For 6 crystals that contain phosphorus, the table gives the cohesive energies as calculated with PBEsol using the unnamed plane-wave code. No calculation is needed for the mean atomic mass, which the formula fixes.

| crystal | cohesive energy (eV/atom) | mean atomic mass (u) |
|---|---|---|
| ZnSnP2 (I-42d) | 3.42 | 61.5 |
| InGaP2 (R3m) | 3.67 | 61.6 |
| WP2 (C2/m) | 6.14 | 81.9 |
| WP2 (Cmc2_1) | 6.15 | 81.9 |
| MoP (P-6m2) | 6.28 | 63.5 |
| TaP (I4_1md) | 7.46 | 106.0 |

At 7.46 eV/atom, the cohesive energy of TaP is the highest in the table. That of ZnSnP2, at 3.42 eV/atom, is the lowest. Where the cohesive energy is higher, the mean atomic mass is usually higher as well. MoP has a higher cohesive energy than WP2 (C2/m) (6.28 eV/atom against 6.14 eV/atom). Its mean atomic mass, at 63.5 u, is nevertheless lower than the 81.9 u of WP2 (C2/m).